# Electron affinity and minimum direct gap of films with (10-10) faces

This entry collects electron affinity and minimum direct gap for 16 films with (10-10) faces. None of the values is measured: I calculated all of them in the unnamed plane-wave code with PBEsol.

```
crystal,crystal structure,film,electron affinity (eV),minimum direct gap (eV)
Ge(10-10),P6_3/mmc,"13.9 Å, H-capped",3.7,0.5
In6SbAs2P3(10-10),P31m,19.2 Å,4.3,0.5
BaNaP(10-10),P-62m,6.8 Å,2.1,0.6
Al2Ga3InSb6(10-10),P31m,19.7 Å,4.0,0.6
CdTe(10-10),P3_121,9.1 Å,4.4,0.6
CdSe(10-10),wurtzite,14.9 Å,4.7,1.0
AlAs(10-10),–,"14 Å, As at the surface",4.0,1.6
GaN(10-10),–,"14 Å, Ga at the surface",4.1,1.6
Al4As3P(10-10),–,"14 Å, P at the surface",4.0,1.6
LiAgCl2(10-10),R-3m,8.6 Å,4.0,1.9
Zn2CdSe3(10-10),P6_3mc,3.5 Å,3.6,1.9
AlAgO2(10-10),P6_3/mmc,10.0 Å,4.1,2.0
AlN(10-10),wurtzite,10.8 Å,3.0,2.8
MgO(10-10),–,"12 Å, Mg at the surface",2.2,3.1
SiO2(10-10),P3_121,5.7 Å,5.2,3.5
ThNa2F6(10-10),P-62m,15.6 Å,1.3,6.6
```

Sorting the crystals by electron affinity brings no clear order into their minimum direct gap. No crystal here exceeds the electron affinity of SiO2(10-10), which is 5.2 eV, and none falls below that of ThNa2F6(10-10), which is 1.3 eV.